**Defect formation energy, density of states near the Fermi level and maximum shift of a host atom calculated for point defects in crystals that contain molybdenum**

The following table summarizes the defect formation energy, density of states near the Fermi level and maximum shift of a host atom of 16 point defects in crystals that contain molybdenum, as calculated with GPAW 26.7.0 at the PBEsol level.

| crystal | crystal structure | defect | defect formation energy (eV) | DOS within 0.4 eV of the Fermi level (states/eV per atom) | max. shift of a host atom (Å) |
|---|---|---|---|---|---|
| RhMo | R-3m | Rh-on-Mo antisite, −1% biaxial strain in the (0001) plane, cell of 32 atoms | -0.4 | 0.97 | 0.026 |
| GaMo2C | P6_3/mmc | Mo-on-Ga antisite, cell of 32 atoms | 1.7 | 0.63 | 0.032 |
| Ti3Al8Mo | Amm2 | Ti-on-Al antisite (next to 8 Al, 2 Mo and 2 Ti), cell of 36 atoms | 0.2 | 0.56 | 0.134 |
| YMo4N5 | P4/mmm | Mo vacancy, cell of 29 atoms | 1.8 | 0.54 | 0.260 |
| MoSiC2 | P6_3mc | C vacancy (next to 3 Mo and 1 Si), cell of 31 atoms | 0.4 | 0.48 | 0.436 |
| TiPd2MoSi4 | P4/mmm | H interstitial, cell of 33 atoms | 0.6 | 0.47 | 0.307 |
| MoSi3C4 | P3m1 | C vacancy (site 3 of 4), cell of 31 atoms | 1.4 | 0.35 | 0.418 |
| TaWMo2P4 | Amm2 | Mo vacancy (site 2 of 2), cell of 23 atoms | 2.4 | 0.35 | 0.079 |
| NbMoB4 | P6/mmm | Mo vacancy, cell of 23 atoms | 0.3 | 0.33 | 0.055 |
| Be2Mo | P6_3/mmc | Mo vacancy, cell of 35 atoms | 3.1 | 0.32 | 0.103 |
| MoSi2C3 | P3m1 | C-on-Si antisite (site 1 of 4), cell of 48 atoms | 3.8 | 0.31 | 0.232 |
| WMoC2 | Pmm2 | Mo vacancy, cell of 31 atoms | 6.6 | 0.30 | 0.106 |
| W3MoSi7Ge | Pmm2 | Ge-on-W antisite (next to 1 Ge and 9 Si), cell of 24 atoms | 5.0 | 0.28 | 0.075 |
| Al7Mo | Pm-3 | C interstitial, cell of 33 atoms | 1.3 | 0.26 | 0.264 |
| NbAl10Mo | R-3 | Mo-on-Nb antisite, cell of 48 atoms | 0.1 | 0.22 | 0.022 |
| Al5CuWMo | P4/mmm | Cu vacancy, cell of 31 atoms | 1.5 | 0.19 | 0.021 |

No consistent trend linking the density of states near the Fermi level to the maximum shift of a host atom can be identified from the values listed.

The defects are considered in the neutral state, with energies given for exchange of atoms with the pure elements.